# Table of volume per atom and density: crystals of space group P3m1

This table holds calculated volume per atom and density for 13 crystals of space group P3m1. The method was r2SCAN, and the program was the unnamed code. The mean atomic mass column follows directly from each formula. Whether every crystal here can actually be made is not shown by calculations of this kind. Some exist only on paper.

```
crystal      mean atomic mass (u)  volume per atom (Å³)  density (g/cm³)
NbAlC2                       36.0                  12.5             4.78
LaY2AlO6                     44.0                  13.1             5.57
InAgAsCl                     83.3                  28.1             4.92
TaNbN2                       75.5                  13.0             9.61
Hf3Nb3C4                     86.2                  14.3            10.03
GePb2C                      124.8                  25.0             8.28
HfTaV4N6                     53.9                   9.5             9.46
CdPbTeSe                    131.5                  37.7             5.79
Nb2CoNi2Si4                  52.7                  14.5             6.04
SrGaSiH                      46.6                  18.7             4.13
In6SbAs3P2                   91.4                  28.6             5.30
KLuMgH6                      27.2                  10.3             4.39
NbVC                         52.0                  12.5             6.90
```

CdPbTeSe has the largest volume per atom in the table, 37.7 Å³. The smallest belongs to HfTaV4N6, with 9.5 Å³. Crystals with a higher mean atomic mass mostly have a larger volume per atom as well. The tendency fails for TaNbN2 and SrGaSiH: mean atomic mass 75.5 u against 46.6 u, volume per atom 13.0 Å³ against 18.7 Å³. The crystal with the higher mean atomic mass, TaNbN2, has the smaller volume per atom. The tendency likewise fails for HfTaV4N6 against LaY2AlO6: a higher mean atomic mass (53.9 u against 44.0 u) goes with a smaller volume per atom (9.5 Å³ against 13.1 Å³). For the 5 crystals that contain niobium, the volume per atom averages 13.4 Å³. The remaining crystals average 21.4 Å³.